## Crystals of three elements compared by density and mean nearest-neighbour distance

The table below lists the density and mean nearest-neighbour distance of 7 crystals of three elements, all calculated with BEEF-vdW in VASP.

| crystal | density (g/cm³) | mean nearest-neighbour distance (Å) |
|---|---|---|
| NbPt2Mo5 (P-4m2) | 12.4 | 2.5930 |
| AlCuMo (Imma) | 7.4 | 2.5561 |
| Hf4C3O (R-3m) | 12.7 | 2.2695 |
| TaNbN2 (Amm2) | 11.6 | 2.2104 |
| KTaO3 (Cmmm) | 6.4 | 2.1572 |
| TaVO5 (P-1) | 6.4 | 1.8046 |
| Na2CO3 (P6_3/mmc) | 2.3 | 1.7028 |

Of the crystals listed, NbPt2Mo5 has the largest mean nearest-neighbour distance (2.5930 Å) and Na2CO3 the smallest (1.7028 Å). As a general trend, a crystal with a larger mean nearest-neighbour distance tends to have a higher density too. Compare NbPt2Mo5 with Hf4C3O. The mean nearest-neighbour distance is 2.5930 Å for NbPt2Mo5 and 2.2695 Å for Hf4C3O, so NbPt2Mo5 has the larger mean nearest-neighbour distance, but its density is lower: 12.4 g/cm³ against 12.7 g/cm³.